# Calculated change in volume per atom and distance to the site's neighbours of point defects in crystals that contain germanium

Listed below are 12 point defects in crystals that contain germanium together with their change in volume per atom and distance to the site's neighbours. Each value comes from a calculation with PBE in VASP 6.6.1.

```
crystal,crystal structure,defect,change in volume (%),mean distance to neighbours (Å)
W4Si7Ge,Pm,14.3% In,5.74,2.7640
MgGeP2,I-42d,"Sb-doped, cell of 32 atoms",1.88,2.7039
MgZnGe2O6,R3,"In-doped, cell of 40 atoms",3.57,2.2087
Si3Ge,R-3m,"Sb-doped, cell of 32 atoms",1.18,2.5838
Si5Ge,Cmc2_1,25% P,-1.23,2.3460
Zr4Co7Ge6,Im-3m,25% Hf,-0.41,2.8032
Ni6Pt2Si7Ge,Pm,16.7% Al,5.52,2.7053
Si3Ge2C,P3m1,16.7% Sb,8.04,2.3706
TiTaSiGe,Pmm2,12.5% Al,-0.03,2.8356
Si2GeSnO8,Pmmm,"Bi-doped, cell of 48 atoms",2.26,2.1241
Si2Ge,Cm,6.25% Mg,2.17,2.5979
Si3Ge4Sn,Cm,6.25% C,-4.03,2.1100
```

Knowing the distance to the site's neighbours of a crystal in this table says little about its change in volume per atom. Si5Ge with 25% P and Si3Ge2C with 16.7% Sb have nearly the same distance to the site's neighbours (2.3460 Å and 2.3706 Å), yet their values of change in volume per atom differ clearly: -1.23 % and 8.04 %.